Indium-doped crystals compared by maximum gap near the Fermi level and distance to the site's neighbours

Calculated values of maximum gap near the Fermi level and distance to the site's neighbours are tabulated for 8 indium-doped crystals. The method is r2SCAN+rVV10 and the unnamed program.

```
crystal     crystal structure                      defect  max. gap near the Fermi level (eV)  mean distance to neighbours (Å)
Mg3BN3               P6_3/mmc  In-doped, cell of 56 atoms                               1.577                             1.92
NiSnF6                    R-3  In-doped, cell of 32 atoms                               2.680                             2.07
Zn3CdO4                    Cm  In-doped, cell of 32 atoms                               0.567                             2.08
Ga2S3                    P6_1  In-doped, cell of 30 atoms                               2.179                             2.47
SrLu2O4                  Cmcm  In-doped, cell of 28 atoms                               1.531                             2.59
CdSn5S6                    Pm  In-doped, cell of 24 atoms                               0.240                             2.68
GaCd2AgTe4              I-42m  In-doped, cell of 32 atoms                               0.924                             2.79
GeSb2Te4                  R3m  In-doped, cell of 28 atoms                               0.278                             3.04
```

- Of all the entries, In-doped GeSb2Te4 has the largest distance to the site's neighbours, at 3.04 Å. The smallest is that of In-doped Mg3BN3, at 1.92 Å.
- Crystals with a larger maximum gap near the Fermi level mostly have a smaller distance to the site's neighbours.
- In-doped SrLu2O4 and In-doped Zn3CdO4 go against this: In-doped SrLu2O4 has the larger maximum gap near the Fermi level (1.531 eV against 0.567 eV), yet its distance to the site's neighbours is larger (2.59 Å against 2.08 Å).